Below are 9 crystals of four elements. For each one the elastic constant C44, transverse speed of sound and density were calculated with PET-OMat-S, using UPET.

```
crystal      structure  C44 (GPa)  transverse speed of sound (km/s)  density (g/cm³)
Co3NiCu8Ag4       P3m1      37.78                               2.2              9.2
NaEuInHg        P4/nmm      17.60                               1.3              7.2
LaAl2BiO6           R3      86.85                               3.6              7.4
TiNbCoSi2        I-4m2      49.24                               3.4              5.8
Mg4CdSe3S2       I-4m2      23.95                               2.3              3.3
Al2Ga3InP6       P-4m2      57.36                               3.5              3.6
Ti2TaSiC4         P3m1      66.21                               3.4              5.7
Al3GaB2Sb6        P31m      29.04                               2.6              4.8
ZnTlAsSe           R3m      18.03                               1.8              6.3
```

The density ranges from 3.3 g/cm³ for Mg4CdSe3S2 to 9.2 g/cm³ for Co3NiCu8Ag4. There is no clear connection between the density and the transverse speed of sound in these data.